### Calculated Young's modulus, Debye temperature and formation energy of crystals that contain silicon

Table 1 lists the Young's modulus, Debye temperature and formation energy of 18 crystals that contain silicon. I calculated all values with SevenNet-0 in SevenNet.

```
crystal      structure  Young's modulus (GPa)  elastic Debye temperature (K)  formation energy (eV/atom)
LuScSi2O7         C2/c                 169.14                         530.45                      -3.257
K2SiF6           Fm-3m                  25.86                         260.89                      -3.127
MgSiO3            Ibam                  89.82                         518.87                      -2.813
Si3SnO8             C2                  43.49                         374.50                      -2.465
GdSiO             R-3m                  76.92                         274.41                      -2.131
NdSiO             R-3m                  89.10                         311.63                      -2.053
Mg2SiGeN4         P2_1                 212.28                         695.19                      -0.919
Hf5AlSiC3          R3m                 185.60                         346.81                      -0.845
Rh2SiGe         P2_1/c                  90.36                         266.68                      -0.701
ZrTi2NiSi4          Pm                 118.82                         408.77                      -0.672
Ni4Pt3IrSi8         Pm                  96.31                         271.10                      -0.595
CoNi3Si2        Pmc2_1                 137.81                         394.66                      -0.554
Co2PtSi6         P-3m1                  57.22                         248.63                      -0.475
Si2P2S          Cmc2_1                  57.15                         371.32                      -0.313
Si7SnC8           P3m1                 275.62                         791.99                      -0.072
SiGe9              R3m                  43.05                         212.06                      -0.004
SiC               Imm2                 220.42                         795.49                       0.079
Si4GeSn2           R3m                  46.16                         234.38                       0.103
```

The formation energy ranges from -3.257 eV/atom for LuScSi2O7 to 0.103 eV/atom for Si4GeSn2. In this table I find no clear relation between the formation energy and the Debye temperature. The mean formation energy is -2.544 eV/atom among the 5 crystals that contain oxygen and -0.623 eV/atom among those that do not.